Crystals of two elements and their calculated volume per atom and density

The entries in the table are the volume per atom and density of 19 crystals of two elements, computed with PBE in VASP 6.6.1. No calculation enters the mean atomic mass. It follows from the formula of each crystal.

| crystal | mean atomic mass (u) | volume per atom (Å³) | density (g/cm³) |
|---|---|---|---|
| Al6S7 (P2_1/m) | 29.72 | 18.6 | 2.650 |
| WS3 (P6/mmm) | 70.00 | 28.0 | 4.151 |
| Ti3Al (Cu3Au type) | 42.65 | 16.6 | 4.276 |
| Li3Hg (Fm-3m) | 55.35 | 17.4 | 5.279 |
| In2O3 (R3m) | 55.53 | 14.0 | 6.595 |
| LaN (rock salt) | 76.46 | 18.7 | 6.796 |
| CuSn4 (I4/mmm) | 107.68 | 24.5 | 7.295 |
| LiAg3 (Imm2) | 82.64 | 17.3 | 7.950 |
| HgS (P3_121) | 116.33 | 22.2 | 8.718 |
| Mo4Te3 (R-3m) | 109.51 | 20.1 | 9.061 |
| VMo4 (Fmmm) | 86.95 | 15.3 | 9.418 |
| AlPd3 (Cu3Au type) | 86.56 | 14.9 | 9.665 |
| GaPb4 (I4/mmm) | 179.70 | 29.6 | 10.094 |
| IrSe2 (Pa-3) | 116.72 | 18.9 | 10.270 |
| CdPd (CsCl type) | 109.41 | 17.6 | 10.303 |
| CoPd (Imma) | 82.68 | 13.3 | 10.306 |
| GaPt (P4/mmm) | 132.40 | 15.4 | 14.265 |
| CdPt2 (cubic Laves) | 167.52 | 18.1 | 15.366 |
| ReW3 (Pm-3n) | 184.43 | 15.8 | 19.343 |

On the whole, the density is higher where the mean atomic mass is higher. HgS and CoPd go against this trend. HgS has the higher mean atomic mass of the two (116.33 u against 82.68 u), yet its density, 8.718 g/cm³, is lower than that of CoPd, 10.306 g/cm³. The lower density of HgS compared with CoPd may seem surprising, given that its atoms are heavier on average. The explanation lies entirely in the volume per atom, which is 22.2 Å³ for HgS and only 13.3 Å³ for CoPd. Density is mean atomic mass over this volume, and here the difference in volume wins.